Computed net spin moment per atom and lattice parameter a for crystals of space group P4/mmm that contain platinum

The table collects the calculated net spin moment per atom and lattice parameter a of 6 crystals of space group P4/mmm that contain platinum, obtained with AM05 as implemented in VASP 6.6.1.

| crystal | net moment per atom (μB) | a (Å) |
|---|---|---|
| FePt | 0.00 | 2.69 |
| Co2Ni5Pt | 0.90 | 3.54 |
| Mn2Ni5Pt | 1.15 | 3.59 |
| Fe2Ni5Pt | 1.17 | 3.57 |
| MnFe2PdPt2 | 1.75 | 2.72 |
| MnFe2CoPt2 | 1.96 | 2.75 |

Within this set, the lattice parameter a cannot be inferred from the net spin moment per atom, as no clear trend connects the two. The largest lattice parameter a in the table is found for Mn2Ni5Pt (3.59 Å), and the smallest lattice parameter a for FePt (2.69 Å). The 3 crystals that contain nickel have a mean lattice parameter a of 3.57 Å, compared with 2.72 Å for the remaining crystals.